# Results for sheets that contain sulfur: effective hole mass, energy above the bulk and minimum direct gap

The table below lists the effective hole mass, energy above the bulk and minimum direct gap of 10 sheets that contain sulfur, calculated with LDA in CP2K 2026.2.

```
crystal,form,hole mass (mₑ),energy above the bulk (J/m²),minimum direct gap (eV)
Sn3Se4S2,2 layers,0.333,0.2,0.7
Zr3Se2S4,single layer,0.191,0.3,0.8
Bi2Sb2Te5S,single layer,0.416,0.3,0.9
As2Te2S,single layer,0.364,0.2,1.0
Ga2SeS,4 layers,3.712,0.2,1.1
ZrS3,single layer,0.432,0.3,1.1
Ga4Se3S,2 layers,2.408,0.2,1.6
GaS,3 layers,4.756,0.2,1.9
InS,single layer,2.616,0.2,2.0
Al2SeS,2 layers,3.692,0.2,2.4
```

Crystals with a larger minimum direct gap generally have a larger effective hole mass as well, although the trend is not without exceptions. The tendency does not hold for InS and Ga2SeS. The minimum direct gap is 2.0 eV for InS and 1.1 eV for Ga2SeS, while the effective hole mass is 2.616 mₑ and 3.712 mₑ respectively, so the effective hole mass of InS is smaller.